**Computed band gaps for a set of crystals that contain germanium**

The band gaps given below for 10 crystals that contain germanium were obtained from TPSS calculations performed with VASP. The crystal structures had previously been relaxed with PBEsol. The mean atomic mass is fixed by the chemical formula and is therefore not a result of the calculations.

| crystal | structure | mean atomic mass (u) | band gap (eV) |
|---|---|---|---|
| MgAl4GeN6 | Cm | 24.1 | 3.277 |
| TiGeO4 | P2_1/c | 30.7 | 1.656 |
| HfSiGeSnO8 | Pmmm | 43.8 | 1.635 |
| SiGe5Sn3C9 | P31m | 47.5 | 1.117 |
| TiGe2 | Fddd | 64.4 | 0.000 |
| Ge2TeS | Cm | 76.2 | 0.481 |
| GeSn2C | Pmm2 | 80.5 | 0.000 |
| WSiGe | I4mm | 94.9 | 0.000 |
| Pt2SiGe | Pmn2_1 | 122.7 | 0.000 |
| Hf8AlGe3 | P422 | 139.4 | 0.000 |

In most cases, a crystal whose band gap is larger has a mean atomic mass that is lower. The trend does not hold for Ge2TeS and TiGe2. The band gap is larger for Ge2TeS (0.481 eV) than for TiGe2 (0.000 eV), but the mean atomic mass of Ge2TeS, 76.2 u, is higher than the 64.4 u of TiGe2.